A comparison of longitudinal speed of sound, density, bulk modulus and Debye temperature across crystals that contain germanium

Calculations with MACE-MPA-0 in MACE 0.3.16 provide the longitudinal speed of sound, density, bulk modulus and Debye temperature of 19 crystals that contain germanium, which are set out in the table below.

```
crystal	structure	longitudinal speed of sound (km/s)	density (g/cm³)	bulk modulus (GPa)	elastic Debye temperature (K)
Ir4SiGe	R-3m	4.69	15.43	234.5	303.2
NiPdIr2SiGe3	Pm	4.63	10.92	152.2	320.3
VW2Ge6	C2/m	5.51	10.34	151.5	453.8
HfNb3Ge4	Pmmn	5.00	8.94	158.8	301.5
MoSiGe	P3_212	7.04	7.56	208.0	553.4
ZrHf2Ge3N8	P1	4.96	7.25	112.7	372.0
HfTaGe2O8	C222	5.50	6.91	136.9	401.5
Ni3PtSi4Ge4	I4/mmm	5.09	6.88	131.8	302.5
Ti3Ni3SiGe2	P-6	6.19	6.61	154.7	463.6
GeSnO4	Cmmm	7.18	6.35	189.8	598.3
Si4Ge3Sn2Pb2C5	Pm	4.42	6.10	80.1	280.1
SiGe2SnO8	Imm2	8.01	5.83	211.3	702.0
TiNb2GeC4	P3m1	5.95	5.60	154.4	347.4
ScTaGe2O6	Amm2	4.90	5.59	93.3	326.5
Rb8SiGeO8	P1	3.27	3.91	32.7	161.3
Si2GeC	I-42d	6.55	3.88	114.7	428.6
Si9Ge2Sn	P31m	6.66	3.25	82.1	446.4
Si3Ge	R-3m	6.79	3.09	81.2	462.0
Si18GeSn	Cm	7.24	2.72	83.0	484.4
```

Looking across the table, the longitudinal speed of sound is mostly higher where the Debye temperature is higher, even if this does not hold for every pair of crystals. An exception can be seen in NiPdIr2SiGe3 compared with HfNb3Ge4, since NiPdIr2SiGe3 has a higher Debye temperature (320.3 K as opposed to 301.5 K) but a lower longitudinal speed of sound (4.63 km/s as opposed to 5.00 km/s). A further exception is found for ScTaGe2O6 and Ni3PtSi4Ge4. Of the two, ScTaGe2O6 has the higher Debye temperature (326.5 K against 302.5 K), yet its longitudinal speed of sound of 4.90 km/s is lower than the 5.09 km/s of Ni3PtSi4Ge4. The calculations do not indicate whether every crystal listed here can be made, and some of them are so far known only on paper.